### Values of density of states near the Fermi level and Fermi velocity for crystals that contain carbon

The following table covers 10 crystals that contain carbon. It shows their calculated density of states near the Fermi level and Fermi velocity, obtained with revPBE in SIESTA 5.4.2. These results rest on structures relaxed with PBEsol, which is another method than the one used here. One column needs no calculation at all. The mean atomic mass comes straight from the chemical formula.

<table>
<tr><th>crystal</th><th>structure</th><th>mean atomic mass (u)</th><th>DOS within 0.2 eV of the Fermi level (states/eV per atom)</th><th>mean Fermi velocity (×10⁵ m/s)</th></tr>
<tr><td>TaWCN</td><td>P4/mmm</td><td>97.70</td><td>0.50</td><td>6.6</td></tr>
<tr><td>NbWC2</td><td>Pmm2</td><td>75.19</td><td>0.61</td><td>3.6</td></tr>
<tr><td>TaNbCN</td><td>P4/mmm</td><td>74.97</td><td>0.40</td><td>8.6</td></tr>
<tr><td>ZrTaCN</td><td>P4/mmm</td><td>74.55</td><td>0.32</td><td>9.0</td></tr>
<tr><td>MnWC2</td><td>Amm2</td><td>65.70</td><td>0.44</td><td>3.9</td></tr>
<tr><td>VWC2</td><td>Pmm2</td><td>64.70</td><td>0.73</td><td>2.9</td></tr>
<tr><td>TaVCN</td><td>P4/mmm</td><td>64.48</td><td>0.66</td><td>4.6</td></tr>
<tr><td>TiWC2</td><td>Pmm2</td><td>63.93</td><td>0.82</td><td>2.7</td></tr>
<tr><td>TiTaC2</td><td>P4/mmm</td><td>63.21</td><td>0.29</td><td>7.1</td></tr>
<tr><td>Si2GeC</td><td>R3m</td><td>35.20</td><td>0.23</td><td>8.2</td></tr>
</table>

Sorting the rows by Fermi velocity reveals a pattern. Crystals whose Fermi velocity is higher tend to have a density of states near the Fermi level that is lower, though not in every case. Not every pair fits. Compare TaNbCN (Fermi velocity 8.6 ×10⁵ m/s, density of states near the Fermi level 0.40 states/eV per atom) with TiTaC2 (Fermi velocity 7.1 ×10⁵ m/s, density of states near the Fermi level 0.29 states/eV per atom). The Fermi velocity is higher for TaNbCN, and yet the density of states near the Fermi level is higher. The same kind of exception appears for ZrTaCN and Si2GeC. Although ZrTaCN has the higher Fermi velocity of the two (9.0 ×10⁵ m/s against 8.2 ×10⁵ m/s), its density of states near the Fermi level of 0.32 states/eV per atom is higher than that of Si2GeC, which is 0.23 states/eV per atom.